A table of density and formation energy for crystals that contain platinum

This table shows the density and formation energy of 14 crystals that contain platinum. None of the values is measured: all were calculated in the unnamed code with PBE.

```
crystal       structure  density (g/cm³)  formation energy (eV/atom)
NiPtW2             C2/m            17.46                      0.0576
InPt5Si          P4/mmm            16.29                     −0.5296
Pt4SiGe           P-6m2            15.64                     −0.3191
FeCoPt2          P4/mmm            15.21                     −0.1859
Pt2Si            I4/mmm            14.65                     −0.7172
LiZnPt2          P4/mmm            13.99                     −0.5538
YInPt2P          P4/nmm            10.42                     −0.7485
CrCd2NiPt2          R3m            10.24                      0.1998
PtRu3Si2Ge2        Amm2            10.12                     −0.2928
Mn2Fe4CoPt       P4/mmm             9.89                      0.0475
Ti4CrFe2Pt          R3m             8.26                     −0.4523
Ni3PtSi4             Pm             7.70                     −0.5421
PtSi2SnC2          Imm2             7.59                     −0.0410
CsRbPtBr3Cl3        R3m             4.13                     −1.2163
```

The formation energy of CrCd2NiPt2, 0.1998 eV/atom, is the highest in the table, while that of CsRbPtBr3Cl3, −1.2163 eV/atom, is the lowest. Knowing the formation energy of a crystal here tells us little about its density. Among the crystals, 3 contain nickel. Their mean formation energy is −0.0949 eV/atom, against −0.4554 eV/atom for the other crystals.